The unnamed code was used to compute the distance to the site's neighbours, change in volume per atom and density of states near the Fermi level of 7 vanadium-doped crystals that contain oxygen with r2SCAN. The table collects the results.

| crystal | crystal structure | defect | mean distance to neighbours (Å) | change in volume (%) | DOS within 0.4 eV of the Fermi level (states/eV per atom) |
|---|---|---|---|---|---|
| Li2NbOsO6 | R-3 | V-doped, cell of 40 atoms | 1.8851 | -1.3 | 0.144 |
| ReO3 | P6_322 | V-doped, +1.5% biaxial strain in the (0001) plane, cell of 24 atoms | 1.8988 | -0.4 | 0.263 |
| Rh2WO6 | P4_2/mnm | V-doped, cell of 36 atoms | 1.9036 | -1.4 | 0.292 |
| ReMoO6 | P4mm | V-doped, cell of 32 atoms | 1.9036 | -0.2 | 0.162 |
| Ti5Ge3O | P6_3/mcm | V-doped, cell of 36 atoms | 2.5826 | -0.7 | 0.523 |
| TaIrO4 | Pmn2_1 | V-doped, cell of 24 atoms | 2.0506 | -1.8 | 0.253 |
| IrO2 | P4_2/mnm | V-doped, cell of 24 atoms | 1.9411 | -0.8 | 0.427 |

In most cases, the crystal with the larger distance to the site's neighbours also has the higher density of states near the Fermi level. The tendency does not hold for V-doped TaIrO4 and V-doped Rh2WO6. With 2.0506 Å against 1.9036 Å, V-doped TaIrO4 has the larger distance to the site's neighbours, but with 0.253 states/eV per atom against 0.292 states/eV per atom, its density of states near the Fermi level is lower. At the top for distance to the site's neighbours stands V-doped Ti5Ge3O, with 2.5826 Å. At the bottom stands V-doped Li2NbOsO6, with 1.8851 Å.